Below are surface energy, work function and density of states near the Fermi level of 11 films that contain silicon. The values come from PBEsol calculations run in VASP.

| crystal | crystal structure | film | surface energy (J/m²) | work function (eV) | DOS within 0.2 eV of the Fermi level (states/eV per atom) |
|---|---|---|---|---|---|
| TiNiSi(001) | Pnma | 7.0 Å | 2.87 | 4.022 | 1.036 |
| TaNiSi(110) | half-Heusler | 4.0 Å | 2.33 | 4.528 | 1.472 |
| WSiGe(010) | Pmmn | 4.0 Å | 2.12 | 4.554 | 1.098 |
| CoNiSiGe(010) | P2_1/m | 9.7 Å | 2.05 | 4.673 | 0.468 |
| Ta3SiGe5(001) | C2 | 20.1 Å | 1.97 | 4.431 | 0.560 |
| TaMoSi2Ge2(100) | C2/m | 4.1 Å | 1.83 | 4.468 | 0.817 |
| MgIr2Si(110) | Heusler | 6.3 Å | 1.62 | 4.465 | 0.558 |
| LaRhSi3(100) | I4mm | 12.7 Å | 1.35 | 3.950 | 0.371 |
| Si9C(100) | Imm2 | 5.5 Å | 1.28 | 4.380 | 0.238 |
| LaSi(001) | Pnma | 9.0 Å | 1.24 | 3.289 | 0.954 |
| CaSi2(10-11) | R-3m | 19.4 Å | 1.03 | 3.891 | 0.348 |

- The highest density of states near the Fermi level in the table belongs to TaNiSi(110) (1.472 states/eV per atom), the lowest to Si9C(100) (0.238 states/eV per atom).
- Crystals with a higher density of states near the Fermi level mostly have a higher surface energy as well.
- An exception: LaSi(001) has a higher density of states near the Fermi level than CoNiSiGe(010) (0.954 states/eV per atom, 0.468 states/eV per atom), while its surface energy of 1.24 J/m² is lower than the 2.05 J/m² of CoNiSiGe(010).
- Averaged over the 3 crystals that contain nickel, density of states near the Fermi level is 0.992 states/eV per atom. Over the remaining crystals it is 0.618 states/eV per atom.